### Comparison of crystals of space group R-3m that contain cadmium by elastic constant C11, longitudinal speed of sound and transverse speed of sound

This entry collects 11 crystals of space group R-3m that contain cadmium. For each one, the elastic constant C11, longitudinal speed of sound and transverse speed of sound were calculated with PBEsol, and the runs were done in the unnamed code.

| crystal | C11 (GPa) | longitudinal speed of sound (km/s) | transverse speed of sound (km/s) |
|---|---|---|---|
| CsCd4P3 | 87.1 | 3.695 | 2.04 |
| K4CdP2 | 31.3 | 3.613 | 1.97 |
| K4CdAs2 | 28.5 | 3.147 | 1.72 |
| ZnCdC2N4 | 121.1 | 5.549 | 2.30 |
| Ca3La3CdPb | 58.8 | 3.193 | 1.82 |
| Cd2SeS | 119.8 | 4.291 | 2.26 |
| Cd2TeSe | 93.0 | 3.641 | 1.86 |
| Y4CdAgHg2 | 118.9 | 3.660 | 1.89 |
| Ca3La3Cd2 | 49.6 | 2.947 | 1.44 |
| GaIn3Cd2O8 | 227.8 | 5.524 | 2.65 |
| InCd2N | 101.8 | 3.545 | 1.82 |

At 227.8 GPa, GaIn3Cd2O8 tops the table in elastic constant C11, while K4CdAs2 sits at the bottom with 28.5 GPa. By and large, the longitudinal speed of sound and the elastic constant C11 rise together here: where the longitudinal speed of sound is higher, the elastic constant C11 is usually higher too.

Compare CsCd4P3 with InCd2N. The longitudinal speed of sound is 3.695 km/s for CsCd4P3 and 3.545 km/s for InCd2N, so CsCd4P3 has the higher longitudinal speed of sound. Even so, its elastic constant C11 is lower: 87.1 GPa against 101.8 GPa. A similar longitudinal speed of sound does not guarantee a similar elastic constant C11. Compare ZnCdC2N4 (5.549 km/s, 121.1 GPa) with GaIn3Cd2O8 (5.524 km/s, 227.8 GPa).